**Table of longitudinal speed of sound and lattice parameter a for crystals with the zinc-blende structure**

The following table gives the longitudinal speed of sound and lattice parameter a of 8 crystals with the zinc-blende structure. The values are results of optB88-vdW calculations carried out in CP2K.

```
crystal  longitudinal speed of sound (km/s)   a (Å)
AlN                                   10.59  4.3915
TiC                                    7.72  4.7282
AlAs                                   5.84  5.7350
TaC                                    5.47  4.8218
PdTe                                   3.15  6.1178
AlSb                                   4.67  6.2376
SiGe                                   6.21  5.6188
ZnS                                    5.30  5.4559
```

The longitudinal speed of sound and the lattice parameter a broadly run against each other: crystals whose longitudinal speed of sound is higher mostly have a smaller lattice parameter a. An exception is AlAs: its longitudinal speed of sound is higher than that of ZnS (5.84 km/s against 5.30 km/s), yet its lattice parameter a is larger (5.7350 Å against 5.4559 Å). SiGe and TaC likewise depart from the tendency. With 6.21 km/s against 5.47 km/s, SiGe has the higher longitudinal speed of sound, but its lattice parameter a (5.6188 Å) is larger than that of TaC (4.8218 Å). No crystal in the table exceeds AlSb in lattice parameter a (6.2376 Å), and none falls below AlN (4.3915 Å).